Each row is one of 9 crystals of space group P2/m. The columns give density, formation energy and mean nearest-neighbour distance. Every value was calculated with r2SCAN, using the unnamed plane-wave code.

```
crystal     density (g/cm³)  formation energy (eV/atom)  mean nearest-neighbour distance (Å)
TaNb3S8                4.99                      -1.087                                 2.43
ZrSiGe2O8              5.48                      -2.387                                 1.85
TaNbSe5                5.49                      -0.498                                 2.46
TaNb3Se8               6.72                      -0.785                                 2.56
MgSnPb2Te4             6.90                      -0.549                                 3.12
TaNb3O8                6.90                      -2.769                                 1.99
FeRuSe4                7.49                      -0.395                                 2.40
ZrW3O8                 9.26                      -2.295                                 1.98
Ta5Nb                 15.30                       0.002                                 2.85
```

The trend is positive. A higher formation energy usually comes with a larger mean nearest-neighbour distance. Compare FeRuSe4 with TaNb3Se8. The formation energy of FeRuSe4 is higher, at -0.395 eV/atom against -0.785 eV/atom. The mean nearest-neighbour distance of FeRuSe4 is smaller, at 2.40 Å against 2.56 Å. This breaks the trend. For mean nearest-neighbour distance, MgSnPb2Te4 leads with 3.12 Å. ZrSiGe2O8 comes last with 1.85 Å. One element steps down its group in the series TaNb3O8 1.99 Å, TaNb3S8 2.43 Å, TaNb3Se8 2.56 Å. Each step raises the mean nearest-neighbour distance.